I used CP2K with PBEsol to calculate the density of states near the Fermi level and work function of 8 films that contain barium. The table collects the results.

```
crystal          crystal structure                     film  DOS within 0.2 eV of the Fermi level (states/eV per atom)  work function (eV)
BaSrCd2(110)                     –  11 Å, Ba at the surface                                                        1.0               2.379
Ba2Ag2CS(11-20)              P-6m2                    6.4 Å                                                        0.6               3.083
BaPb3(0001)                      –  14 Å, Pb at the surface                                                        0.5               3.219
RbBa2Sn9(0001)                   –   8 Å, Ba at the surface                                                        0.9               3.332
BaNi2AsP(100)                 I4mm                    5.9 Å                                                        0.6               3.409
Ba5Pb9Sb6(0001)                  –  14 Å, Sb at the surface                                                        0.6               3.514
Rb3Ba2O10(100)                   –  10 Å, Ba at the surface                                                        1.8               3.593
BaAl2In2(010)                 Imm2                    4.7 Å                                                        0.8               3.825
```

Of the crystals listed, BaAl2In2(010) has the largest work function (3.825 eV) and BaSrCd2(110) the smallest work function (2.379 eV). In these data the density of states near the Fermi level shows no clear dependence on the work function.